I ran PET-OMat-S calculations in UPET 0.3.1 on 12 arsenic vacancies in crystals that contain phosphorus, and the table below collects their maximum shift of a host atom, outward shift of the neighbours and defect formation energy.

| crystal | crystal structure | defect | max. shift of a host atom (Å) | mean outward shift of neighbours (Å) | defect formation energy (eV) |
|---|---|---|---|---|---|
| Al6SbAs4P | P3m1 | As vacancy (site 3 of 4), cell of 47 atoms | 0.37 | -0.15 | 3.7 |
| Al2Ga2AsP3 | Amm2 | As vacancy, cell of 31 atoms | 0.22 | -0.19 | 3.1 |
| Ga4As3P | Pmm2 | As vacancy (site 2 of 2), cell of 31 atoms | 0.54 | -0.09 | 2.9 |
| Al4As3P | Amm2 | As vacancy (site 2 of 2), cell of 31 atoms | 0.46 | -0.15 | 3.6 |
| Al2In2As3P | R3m | As vacancy (next to 1 Al and 3 In), cell of 31 atoms | 0.33 | -0.19 | 2.2 |
| GaIn2As2P | Cm | As vacancy (next to 1 Ga and 3 In), cell of 35 atoms | 0.47 | -0.13 | 2.1 |
| Mg3AsP | Pmm2 | As vacancy, cell of 29 atoms | 0.12 | -0.01 | 2.8 |
| Al4SbAs2P | Pm | As vacancy (site 2 of 2), cell of 31 atoms | 0.76 | -0.12 | 3.0 |
| Al5GaAs3P2N | Cm | As vacancy (site 1 of 3), cell of 35 atoms | 0.52 | -0.26 | 2.5 |
| Si2AsP | – | As vacancy (site 3 of 3), sheet, cell of 35 atoms | 0.75 | -0.31 | 2.4 |
| B5AsP2N2 | Cm | As vacancy, cell of 39 atoms | 0.50 | -0.05 | 2.4 |
| Li2Zn2AsP | R3m | As vacancy, +1.2% biaxial strain in the (0001) plane, cell of 23 atoms | 0.27 | -0.11 | 2.7 |

In this table, the defect formation energy and the maximum shift of a host atom show no clear relation. For defect formation energy, the range runs from 2.1 eV for the As vacancy in GaIn2As2P up to 3.7 eV for the As vacancy in Al6SbAs4P. The crystals that contain aluminium, 6 in number, average 3.0 eV in defect formation energy, while the rest average 2.5 eV. The defects carry no charge, and atoms are exchanged with the pure elements in the energies given.